The table below lists 8 crystals of space group R-3m that contain chlorine with their transverse speed of sound and elastic constant C44. All values were calculated with PBEsol in VASP 6.6.1.

| crystal | transverse speed of sound (km/s) | C44 (GPa) |
|---|---|---|
| Ca2NCl | 3.799 | 36 |
| Sr2NCl | 2.780 | 30 |
| Ba2NCl | 2.007 | 24 |
| Ba2PCl | 2.030 | 19 |
| Na2HCl | 2.735 | 16 |
| RbClF2 | 1.718 | 11 |
| Cs2BrCl | 1.306 | 10 |
| KICl2 | 1.066 | 7 |

- Ca2NCl comes out on top in elastic constant C44, at 36 GPa, while KICl2 sits at the bottom with 7 GPa.
- Crystals with a higher elastic constant C44 tend to have a higher transverse speed of sound as well, though not in every case.
- Not every pair follows this. For Ba2NCl the elastic constant C44 is 24 GPa and the transverse speed of sound is 2.007 km/s. For Na2HCl they are 16 GPa and 2.735 km/s. So the higher elastic constant C44 here comes with the lower transverse speed of sound.
- Here is a clean group trend in elastic constant C44, decreasing at every step: Ca2NCl 36 GPa, Sr2NCl 30 GPa, Ba2NCl 24 GPa.